Calculations with PET-MAD-S 1.6 in UPET were carried out for 13 crystals of space group C2. The resulting density, formation energy and volume per atom are summarized in the table.

```json
[
  {"crystal": "SiC3", "density (g/cm³)": 3.47, "formation energy (eV/atom)": 1.0020, "volume per atom (Å³)": 7.7},
  {"crystal": "NaLi2AgH8N4", "density (g/cm³)": 2.21, "formation energy (eV/atom)": -0.3388, "volume per atom (Å³)": 9.8},
  {"crystal": "YScAl3GaN6", "density (g/cm³)": 5.09, "formation energy (eV/atom)": -1.3577, "volume per atom (Å³)": 10.0},
  {"crystal": "ScGaN2", "density (g/cm³)": 5.69, "formation energy (eV/atom)": -1.1772, "volume per atom (Å³)": 10.4},
  {"crystal": "Ga3In2N5", "density (g/cm³)": 6.54, "formation energy (eV/atom)": -0.4221, "volume per atom (Å³)": 12.9},
  {"crystal": "YScN2", "density (g/cm³)": 5.15, "formation energy (eV/atom)": -2.0504, "volume per atom (Å³)": 13.1},
  {"crystal": "Ti2Si3Ge", "density (g/cm³)": 4.88, "formation energy (eV/atom)": -0.4772, "volume per atom (Å³)": 14.3},
  {"crystal": "Nb8AsP7", "density (g/cm³)": 6.64, "formation energy (eV/atom)": -1.0662, "volume per atom (Å³)": 16.2},
  {"crystal": "CsRbRe2N4F4", "density (g/cm³)": 5.43, "formation energy (eV/atom)": -1.2592, "volume per atom (Å³)": 18.4},
  {"crystal": "Ag6TeSI2", "density (g/cm³)": 6.75, "formation energy (eV/atom)": -0.2012, "volume per atom (Å³)": 26.1},
  {"crystal": "Al3Ga2Sb5", "density (g/cm³)": 4.70, "formation energy (eV/atom)": -0.2470, "volume per atom (Å³)": 29.3},
  {"crystal": "AlIn4Sb2As3", "density (g/cm³)": 5.34, "formation energy (eV/atom)": -0.3323, "volume per atom (Å³)": 29.7},
  {"crystal": "GaIn3Te2Se2", "density (g/cm³)": 5.64, "formation energy (eV/atom)": -0.4759, "volume per atom (Å³)": 30.4}
]
```

For the crystals considered here, formation energy and density vary largely independently of each other.

It should be kept in mind that such calculations do not establish whether each of these crystals can be synthesized. Some are known only as computed structures.